For each of 14 point defects in crystals that contain nitrogen, the table gives the substitution energy and change in volume per atom as calculated with PET-OMat-S+D3(BJ) in UPET.

| crystal | crystal structure | defect | substitution energy (eV) | change in volume (%) |
|---|---|---|---|---|
| YAlN2 | R-3m | Mg-doped, cell of 28 atoms | 1.87 | -2.3 |
| SiGeSnN4 | Pm | Ga-doped, cell of 28 atoms | -0.79 | -2.2 |
| ScAlGa2N4 | P-42m | Ge-doped, cell of 32 atoms | 2.25 | -1.8 |
| YSc2InN4 | Pmmm | Ga-doped, cell of 32 atoms | -0.40 | -1.5 |
| Ge2SiN4 | P1 | Al-doped, cell of 28 atoms | -1.39 | 0.1 |
| Si2Ge3SnN8 | R3m | Al-doped, cell of 28 atoms | 0.74 | 1.2 |
| GaAl3N4 | P-43m | Zn-doped, cell of 32 atoms | 4.04 | 1.3 |
| ScN | zinc blende | Pb-doped, cell of 32 atoms | 4.89 | 1.3 |
| MgSiN2 | Pna2_1 | Ag-doped, cell of 32 atoms | 4.56 | 1.6 |
| Al3GaB2N6 | Cm | Sn-doped, cell of 36 atoms | 4.63 | 2.3 |
| ZrZnN2 | P3m1 | Ge-doped, cell of 36 atoms | 4.04 | 2.9 |
| Si3N4 | P6_3/m | Sb-doped, cell of 28 atoms | 6.42 | 4.1 |
| GaAlN2 | Cm | P-doped, cell of 24 atoms | 3.17 | 5.6 |
| TaNO | P2_1/c | Ge-doped, cell of 24 atoms | 7.13 | 5.9 |

The table shows a broad positive relation between change in volume per atom and substitution energy: a larger change in volume per atom usually accompanies a higher substitution energy. The trend does not hold for P-doped GaAlN2 relative to Pb-doped ScN: change in volume per atom 5.6 % against 1.3 %, substitution energy 3.17 eV against 4.89 eV. The crystal with the larger change in volume per atom thus has the lower substitution energy. The tendency also fails for Al-doped Ge2SiN4 relative to Mg-doped YAlN2. With a larger change in volume per atom (0.1 % against -2.3 %), Al-doped Ge2SiN4 has a substitution energy of -1.39 eV, which is lower than the 1.87 eV of Mg-doped YAlN2. All defects are taken as neutral, and their energies are for atoms exchanged with the pure elements.